Calculations with PBEsol in Quantum ESPRESSO were carried out for 15 crystals of three elements, and the resulting Young's modulus, density and Poisson's ratio are collected below.

```json
[
  {"crystal": "Sr3SbCl3", "structure": "Pm-3m", "Young's modulus (GPa)": 47, "density (g/cm³)": 3.41, "Poisson's ratio": 0.24},
  {"crystal": "Na8Se3O", "structure": "Pm-3m", "Young's modulus (GPa)": 35, "density (g/cm³)": 2.65, "Poisson's ratio": 0.29},
  {"crystal": "Sc2TeS2", "structure": "Immm", "Young's modulus (GPa)": 81, "density (g/cm³)": 3.89, "Poisson's ratio": 0.25},
  {"crystal": "HfGeO4", "structure": "P-42_1m", "Young's modulus (GPa)": 291, "density (g/cm³)": 7.97, "Poisson's ratio": 0.28},
  {"crystal": "La3AlN", "structure": "Pm-3m", "Young's modulus (GPa)": 113, "density (g/cm³)": 5.97, "Poisson's ratio": 0.24},
  {"crystal": "ZrSnO3", "structure": "cubic perovskite", "Young's modulus (GPa)": 202, "density (g/cm³)": 6.09, "Poisson's ratio": 0.30},
  {"crystal": "ZnNiCu2", "structure": "P4/mmm", "Young's modulus (GPa)": 196, "density (g/cm³)": 9.18, "Poisson's ratio": 0.31},
  {"crystal": "Sr4SeO3", "structure": "Pm-3m", "Young's modulus (GPa)": 112, "density (g/cm³)": 4.77, "Poisson's ratio": 0.23},
  {"crystal": "BaSrF4", "structure": "P4/mmm", "Young's modulus (GPa)": 77, "density (g/cm³)": 4.71, "Poisson's ratio": 0.31},
  {"crystal": "Zr2TaB6", "structure": "R-3m", "Young's modulus (GPa)": 545, "density (g/cm³)": 8.17, "Poisson's ratio": 0.17},
  {"crystal": "ScTiRu2", "structure": "P4/mmm", "Young's modulus (GPa)": 234, "density (g/cm³)": 8.22, "Poisson's ratio": 0.30},
  {"crystal": "SrHfO3", "structure": "cubic perovskite", "Young's modulus (GPa)": 259, "density (g/cm³)": 7.54, "Poisson's ratio": 0.25},
  {"crystal": "CsK3H4", "structure": "Pm-3m", "Young's modulus (GPa)": 23, "density (g/cm³)": 2.15, "Poisson's ratio": 0.21},
  {"crystal": "GaAlSb2", "structure": "P-4m2", "Young's modulus (GPa)": 77, "density (g/cm³)": 4.91, "Poisson's ratio": 0.26},
  {"crystal": "Zn2CdS3", "structure": "P3m1", "Young's modulus (GPa)": 71, "density (g/cm³)": 4.48, "Poisson's ratio": 0.33}
]
```

The Young's modulus and the density tend to rise together, with a higher Young's modulus usually accompanied by a higher density. The tendency does not hold for HfGeO4 compared with ZnNiCu2. With Young's modulus values of 291 GPa and 196 GPa, their densities are 7.97 g/cm³ and 9.18 g/cm³, so the density of HfGeO4 is lower.